Band gaps, computed for crystals of space group P6_3/mmc that contain sulfur

This table contains 6 crystals of space group P6_3/mmc that contain sulfur with their band gaps, calculated with HSE06@PBE in GPAW 26.7.0. Input structures: relaxed with PBE. Unlike the other columns, mean atomic mass does not come from the calculations but from the formula.

| crystal | band gap (eV) | mean atomic mass (u) |
|---|---|---|
| Cs2S | 3.1 | 99.3 |
| BaHfS3 | 1.1 | 82.4 |
| BaSnS3 | 1.3 | 70.4 |
| LiS | 2.1 | 19.5 |
| NaS | 2.3 | 27.5 |
| LiNbS2 | 1.1 | 41.0 |

The values of band gap give no clear indication of mean atomic mass here.